Calculations were carried out with VASP at the PBEsol level for 16 crystals of space group I-4 that contain oxygen. The electronic permittivity, birefringence and formation energy obtained are listed below.

```
crystal     electronic relative permittivity  birefringence, extraordinary less ordinary index  formation energy (eV/atom)
ZrHfTi2O8                              5.977                                           -0.1952                       -3.38
ZrHf2TiO8                              5.574                                           -0.1391                       -3.49
Zr2HfTiO8                              5.691                                           -0.1391                       -3.47
YScV2O8                                5.636                                           -0.1359                       -3.02
YV2InO8                                5.525                                           -0.1204                       -2.58
ZrHfSiGeO8                             4.633                                           -0.0396                       -2.97
Mg4ZrGeO8                              3.175                                           -0.0143                       -2.64
ScPO4                                  2.292                                            0.0000                       -2.91
TiSiO4                                 2.598                                            0.0000                       -2.96
Ba2WMoO8                               3.627                                            0.0003                       -2.67
ScSbO4                                 2.434                                            0.0035                       -2.09
RbK2TaO8                               2.766                                            0.0072                       -1.52
Ba2WTeO8                               3.602                                            0.0082                       -2.26
SiGeO4                                 2.492                                            0.0117                       -2.28
BaSrCaWO6                              4.498                                            0.0231                       -2.91
LiAlGeO4                               2.856                                            0.0286                       -2.33
```

The formation energy ranges from -3.49 eV/atom for ZrHf2TiO8 to -1.52 eV/atom for RbK2TaO8. Where the birefringence is higher, the formation energy is mostly higher too. BaSrCaWO6 goes against this: its birefringence is higher than that of ScSbO4 (0.0231 against 0.0035), yet its formation energy is lower (-2.91 eV/atom against -2.09 eV/atom). For LiAlGeO4 relative to RbK2TaO8, too, the tendency is not observed. With 0.0286 against 0.0072, the birefringence of LiAlGeO4 is higher, whereas its formation energy of -2.33 eV/atom is lower than the value of -1.52 eV/atom found for RbK2TaO8. For the 4 entries that contain hafnium, the formation energy averages -3.33 eV/atom. The remaining entries average -2.51 eV/atom.